Lattice parameter a and transverse speed of sound of crystals of space group P-43m that contain tin

Calculations with GFN1-xTB, run in tblite, gave the lattice parameter a and transverse speed of sound of 9 crystals of space group P-43m that contain tin, which are listed in the table.

```
crystal,a (Å),transverse speed of sound (km/s)
Si3Ge4Sn,5.775,2.736
Ge7Sn,5.862,2.410
Ge3Sn5,6.186,1.895
SiGe4Sn3,5.975,2.147
Si3SnC4,4.540,5.107
Si7Sn,5.684,3.717
Si4Ge3Sn,5.768,2.961
Ge5Sn3,6.008,2.092
Si5Sn3,5.893,2.524
```

Ge3Sn5 gave the largest lattice parameter a of all the crystals listed (6.186 Å), and Si3SnC4 gave the smallest lattice parameter a (4.540 Å). Across the table, the lattice parameter a was generally smaller for crystals whose transverse speed of sound was higher. Si5Sn3 did not follow this tendency. Its transverse speed of sound was higher than that of Ge7Sn (2.524 km/s against 2.410 km/s), yet its lattice parameter a was larger, at 5.893 Å against 5.862 Å. Averaged over the 6 crystals that contain germanium, the lattice parameter a was 5.929 Å. For the other crystals, the mean was 5.372 Å.